For 10 crystals of four elements, the density, formation energy and volume per atom given here were calculated with r2SCAN+rVV10, using VASP. While the other quantities are calculated, the mean atomic mass is fixed by the chemical formula.

```
crystal     structure  density (g/cm³)  mean atomic mass (u)  formation energy (eV/atom)  volume per atom (Å³)
HfSi4Ge2C3        R3m             5.62                    47                      0.0409                  13.9
WMoTe3Se         P3m1             8.39                   124                     −0.2989                  24.4
GeSn2Se3S3         Cm             5.04                    71                     −0.3944                  23.6
PtSn2Se3S3         Cm             6.08                    85                     −0.4988                  23.2
ScGeSbTe4         R3m             5.89                   107                     −0.5499                  30.2
TaMoSn2S8        Pmm2             5.02                    64                     −0.5710                  21.2
TaPt2Se4S2       P3m1             8.23                   106                     −0.6343                  21.3
HfCo2MoSi2     Pmn2_1             9.46                    75                     −0.6634                  13.1
LuTaSe2S2          Pm             6.75                    96                     −1.4554                  23.7
Na2NbSbO6         R-3             5.07                    36                     −2.2931                  11.7
```

Taken as a whole, the data suggest that a higher mean atomic mass is usually accompanied by a larger volume per atom. An exception is TaPt2Se4S2 compared with GeSn2Se3S3: its mean atomic mass is higher, 106 u against 71 u, yet its volume per atom, 21.3 Å³, is smaller than the 23.6 Å³ of GeSn2Se3S3.